Here we look at 15 crystals of two elements. Their volume per atom, density of states near the Fermi level, density and Fermi velocity were calculated with optB86b-vdW in VASP and are given in the table.

```
crystal     structure  volume per atom (Å³)  DOS within 0.2 eV of the Fermi level (states/eV per atom)  density (g/cm³)  mean Fermi velocity (×10⁵ m/s)
InSe        rock salt                  25.4                                                       0.50              6.3                             8.4
Li2Sn    antifluorite                  23.4                                                       0.67              3.1                             6.3
AlIn             Cmmm                  22.3                                                       0.47              5.3                            14.2
ZrTi            P-3m1                  19.9                                                       1.06              5.8                             2.5
Ga2Au    antifluorite                  19.3                                                       0.32              9.6                            11.2
ScAg2          I4/mmm                  18.4                                                       0.40              7.9                             5.1
NiSn        NiAs type                  17.2                                                       0.55              8.6                             6.8
Al2Cu    antifluorite                  15.9                                                       0.28              4.1                            11.4
RhRu             R-3m                  13.7                                                       1.03             12.4                             6.1
NiSi        rock salt                  13.2                                                       0.58              5.5                             8.1
NiW            P4/mmm                  13.1                                                       0.93             15.3                             4.2
TaC          P6_3/mmc                  13.1                                                       0.42             12.2                             6.3
TaCo3      Cu3Au type                  11.7                                                       0.95             12.6                             2.6
MnCo        CsCl type                  11.3                                                       0.91              8.4                             3.2
CoCu          WC type                  11.2                                                       1.05              9.1                             3.0
```

The density of states near the Fermi level and the Fermi velocity mostly move in opposite directions here. NiSi and ScAg2 go against this. Although NiSi has the higher density of states near the Fermi level of the two, 0.58 states/eV per atom against 0.40 states/eV per atom, its Fermi velocity is higher, 8.1 ×10⁵ m/s against 5.1 ×10⁵ m/s. The mean Fermi velocity is 2.9 ×10⁵ m/s for the 3 crystals that contain cobalt and 7.5 ×10⁵ m/s for those that do not.